### Band gap, electron affinity and ionisation energy of films with (110) faces from calculation

For 16 films with (110) faces, the band gap, electron affinity and ionisation energy given below were calculated with HSE06@PBE using GPAW. Each crystal structure had been relaxed with PBE beforehand.

```
crystal,crystal structure,film,band gap (eV),electron affinity (eV),ionisation energy (eV)
HfO2(110),I4_1/amd,7.1 Å,5.0,2.18,7.19
Mg2ZnCdO4(110),P4mm,11.1 Å,2.3,3.64,5.94
GeO2(110),rutile,9.5 Å,2.8,6.24,9.05
TaBiO4(110),I4_1/amd,10.6 Å,4.4,4.01,8.39
K3GaP2(110),C2/c,7.3 Å,1.8,2.18,3.99
SrCa2F6(110),Immm,13.0 Å,8.5,1.15,9.67
Li2O(110),antifluorite,4.9 Å,4.4,1.57,5.99
Na2HgO2(110),I4/mmm,7.4 Å,3.4,2.74,6.15
ZrHfO4(110),I4_1/a,3.6 Å,5.6,1.81,7.39
SnSe2(110),I-42d,22.3 Å,2.0,4.83,6.80
Y2Si2SeO6(110),–,"11 Å, Se at the surface",5.0,2.18,7.21
GaInN2(110),I-42d,5.1 Å,1.5,4.57,6.06
Ta2O5(110),Cmmm,11.1 Å,4.2,3.57,7.74
Li2BrCl(110),P4/mmm,10.7 Å,6.5,1.32,7.80
Na2Te(110),antifluorite,7.8 Å,2.6,2.52,5.09
Ga5Bi2Sb3(110),–,"11 Å, Bi at the surface",0.8,3.56,4.37
```

The ionisation energy and the band gap tend to rise together: a higher ionisation energy usually means a larger band gap. The tendency does not hold for GeO2(110) and HfO2(110). Although GeO2(110) has the higher ionisation energy, 9.05 eV compared with 7.19 eV, its band gap of 2.8 eV is smaller than the 5.0 eV of HfO2(110). A mean ionisation energy of 4.81 eV holds for the 3 crystals that contain gallium, against 7.26 eV for the rest.